Calculations with PET-OMat-S, run in UPET, provide the mean nearest-neighbour distance, maximum zone-centre phonon frequency without LO shift, elastic constant C13 and elastic constant C44 of the 15 crystals of space group R-3m that contain tungsten listed below. The calculations say nothing about whether all of these crystals can be prepared, and some of them have so far existed only on paper.

```
crystal,mean nearest-neighbour distance (Å),"max. phonon at Γ, no LO shift (cm⁻¹)",C13 (GPa),C44 (GPa)
W3Mo4,2.7060,219.2,197,16.22
CoNiW4,2.4008,227.3,190,5.62
Ta2W4Mo,2.7427,227.4,197,114.87
ZrTaW2Mo4,2.7506,243.2,178,95.46
TaNbW2Mo4,2.7677,245.8,187,115.27
Ta2Nb2WGe5,2.6149,247.7,143,93.53
TiW4,2.7341,276.7,195,92.82
CoAgW4,2.4592,279.1,123,10.39
Cr7W6,2.5265,358.2,185,57.39
NbWSi2,2.5266,386.2,139,111.76
Zr2W3N5,2.1959,538.0,209,162.70
Ta3W2C5,2.2047,657.4,238,185.73
Hf2W2C3,2.2036,659.0,158,58.14
Ta5W2C7,2.2092,660.3,227,188.97
HfW4C5,2.1898,678.0,243,199.69
```

At the upper end of the range of mean nearest-neighbour distances stands TaNbW2Mo4 with 2.7677 Å, and at the lower end HfW4C5 with 2.1898 Å. A larger mean nearest-neighbour distance is usually accompanied by a lower maximum zone-centre phonon frequency without LO shift in this table. Not every crystal fits. TiW4 has a larger mean nearest-neighbour distance than CoNiW4 (2.7341 Å against 2.4008 Å), but a higher maximum zone-centre phonon frequency without LO shift (276.7 cm⁻¹ against 227.3 cm⁻¹).